Calculated defect formation energy and maximum shift of a host atom for a set of point defects in crystals that contain sulfur

Gathered in the table are 16 point defects in crystals that contain sulfur, together with their defect formation energy and maximum shift of a host atom as calculated with UPET using PET-OMat-S.

| crystal | crystal structure | defect | defect formation energy (eV) | max. shift of a host atom (Å) |
|---|---|---|---|---|
| GaS | – | Ga vacancy, sheet, cell of 35 atoms | 1.0 | 1.23 |
| Cu3PS4 | Pmn2_1 | Cu-on-S antisite (site 1 of 3), cell of 32 atoms | 2.5 | 0.39 |
| NaSbSeS | R3m | Se-on-Na antisite, cell of 28 atoms | 2.9 | 0.38 |
| ZrHf2S6 | – | S vacancy (next to 2 Hf and 1 Zr), sheet, cell of 26 atoms | 3.1 | 0.31 |
| Nb2PdSe3S3 | – | Se vacancy (site 1 of 3), sheet, cell of 26 atoms | 1.7 | 0.24 |
| Zn3Cd4SeS6 | R3m | Cd vacancy (site 1 of 4), cell of 41 atoms | 3.4 | 0.17 |
| ReSeS | F-43m | H interstitial, cell of 25 atoms | 0.6 | 0.13 |
| Mg2Pb2Se3S | Cm | Se-on-S antisite (next to 2 Mg and 4 Pb), cell of 32 atoms | 0.1 | 0.11 |
| Cd4SeS3 | P3m1 | S-on-Se antisite, cell of 32 atoms | -0.1 | 0.11 |
| Cd7Se2S5 | R3m | Se-on-S antisite (site 1 of 5), cell of 42 atoms | 0.1 | 0.09 |
| Cd2SeS | I-42d | He interstitial, cell of 41 atoms | 0.5 | 0.09 |
| Lu4Se3S | Pm-3m | Lu vacancy (next to 2 S and 4 Se), cell of 31 atoms | -0.3 | 0.08 |
| CrCuS2 | R3m | Cr-on-Cu antisite, cell of 28 atoms | 0.6 | 0.07 |
| Ti6SeS5 | P-6m2 | S vacancy (site 1 of 3), cell of 35 atoms | 3.9 | 0.05 |
| Pb4Se3S | Pmmm | S vacancy, cell of 31 atoms | 2.2 | 0.03 |
| YS | rock salt | Y vacancy, cell of 31 atoms | 1.1 | 0.01 |

At one end of the range of defect formation energies stands the S vacancy in Ti6SeS5 with 3.9 eV, at the other the Lu vacancy in Lu4Se3S with -0.3 eV. No consistent connection between the defect formation energy and the maximum shift of a host atom emerges from these data. The defects are neutral, and their energies refer to atoms exchanged with the pure elements.